## Calculated electronic permittivity and band gap of crystals of two elements

Below you will find 10 crystals of two elements, together with their electronic permittivity and band gap. These numbers were calculated using VASP and LDA. The crystal structures used here had already been relaxed with PBE, which is a different method. Bear in mind that the mean atomic mass needs no calculation of this kind, since it comes straight from the formula.

<table>
<tr><th>crystal</th><th>structure</th><th>mean atomic mass (u)</th><th>electronic relative permittivity</th><th>band gap (eV)</th></tr>
<tr><td>BaH2</td><td>fluorite</td><td>46</td><td>4.036</td><td>0.770</td></tr>
<tr><td>BP</td><td>zinc blende</td><td>21</td><td>9.178</td><td>1.202</td></tr>
<tr><td>TlI</td><td>rock salt</td><td>166</td><td>5.831</td><td>2.003</td></tr>
<tr><td>AlN</td><td>wurtzite</td><td>20</td><td>4.548</td><td>4.046</td></tr>
<tr><td>Si3N4</td><td>P6_3/m</td><td>20</td><td>4.301</td><td>4.081</td></tr>
<tr><td>BaCl2</td><td>fluorite</td><td>69</td><td>2.970</td><td>5.017</td></tr>
<tr><td>NaF</td><td>rock salt</td><td>21</td><td>1.890</td><td>5.739</td></tr>
<tr><td>ScF3</td><td>ReO3 type</td><td>25</td><td>2.262</td><td>5.987</td></tr>
<tr><td>BaF2</td><td>fluorite</td><td>58</td><td>2.372</td><td>6.314</td></tr>
<tr><td>LiF</td><td>rock salt</td><td>13</td><td>2.083</td><td>8.581</td></tr>
</table>

- The highest electronic permittivity in this table is that of BP, 9.178, while the lowest is that of NaF, 1.890.
- Broadly speaking, where the electronic permittivity is higher, the band gap is smaller.
- Not every pair follows this. The band gap of TlI (2.003 eV) is larger than that of BaH2 (0.770 eV), even though TlI has a higher electronic permittivity, 5.831 against 4.036.
- Comparing BaF2 with NaF gives another counter-example. Of the two, BaF2 has the higher electronic permittivity, 2.372 rather than 1.890, and yet the band gap of BaF2, 6.314 eV, is larger than the 5.739 eV found for NaF.
- The mean electronic permittivity is 2.152 for the 4 crystals that contain fluorine, and 5.144 for those that do not.